Calculated band gaps of crystals that contain oxygen

For 10 crystals that contain oxygen, the following table gives the band gaps as calculated with r2SCAN in VASP 6.6.1. The crystal structures come from an earlier relaxation with LDA. The mean atomic mass in the table is not a result of the calculations but follows from the formula.

| crystal | structure | band gap (eV) | mean atomic mass (u) |
|---|---|---|---|
| GaCuO2 | P3m1 | 0.000 | 41.3 |
| WBrO2 | P4/mmm | 0.000 | 73.9 |
| HfO2 | Pca2_1 | 5.021 | 70.2 |
| Sr2NbBiO6 | Amm2 | 0.849 | 57.3 |
| Ta2O5 | Cmmm | 2.667 | 63.1 |
| Ta2O5 | I4/mmm | 2.126 | 63.1 |
| Mg3Zn5O8 | Pm | 2.111 | 33.0 |
| YNiO3 | P6_3/mmc | 0.000 | 39.1 |
| ZrO2 | P2_1/c | 4.186 | 41.1 |
| ZrGeO4 | Pmmn | 1.875 | 38.0 |

The table shows no clear relation between the band gap and the mean atomic mass. Although Ta2O5 (I4/mmm) and Mg3Zn5O8 share almost the same band gap (2.126 eV and 2.111 eV), their mean atomic mass is clearly different, 63.1 u and 33.0 u.